Point defects in crystals that contain magnesium: maximum gap near the Fermi level and distance to the site's neighbours

The table lists maximum gap near the Fermi level and distance to the site's neighbours for 11 point defects in crystals that contain magnesium, calculated with PBEsol in the unnamed code.

```
crystal       crystal structure                            defect  max. gap near the Fermi level (eV)  mean distance to neighbours (Å)
Mg2Zn2Hg3Te7                 Cm        In-doped, cell of 28 atoms                                0.30                             2.88
MgPb5Se4S2                 C2/m        Sn-doped, cell of 48 atoms                                0.47                             3.02
MgCd3Te4                    R3m        Ga-doped, cell of 32 atoms                                0.56                             2.76
Mg3N2                  P6_3/mmc         P-doped, cell of 70 atoms                                1.33                             2.48
MgGeN2                   Pna2_1         C-doped, cell of 32 atoms                                1.82                             2.06
Mg2ZnO3                   P-3m1        Cd-doped, cell of 36 atoms                                1.99                             2.21
Mg3Zn2O5                   R-3m        Bi-doped, cell of 70 atoms                                2.13                             2.32
MgTiO3                        –  N-doped, sheet, cell of 30 atoms                                2.16                             2.01
MgGeO3                      R-3                           16.7% S                                2.92                             2.53
MgO2                       Pa-3        Se-doped, cell of 48 atoms                                3.00                             1.82
La2MgHfO6                P2_1/c                           8.33% N                                3.24                             2.31
```

A larger maximum gap near the Fermi level generally goes with a smaller distance to the site's neighbours, though not in every case. MgGeO3 with 16.7% S and C-doped MgGeN2 break the pattern. Maximum gap near the Fermi level: 2.92 eV for MgGeO3 with 16.7% S, 1.82 eV for C-doped MgGeN2. Distance to the site's neighbours: 2.53 Å for MgGeO3 with 16.7% S, 2.06 Å for C-doped MgGeN2, so the distance to the site's neighbours of MgGeO3 with 16.7% S is larger. The 6 crystals that contain oxygen have a mean distance to the site's neighbours of 2.20 Å. The others average 2.64 Å. Sn-doped MgPb5Se4S2 has the largest distance to the site's neighbours, 3.02 Å. Se-doped MgO2 has the smallest, 1.82 Å.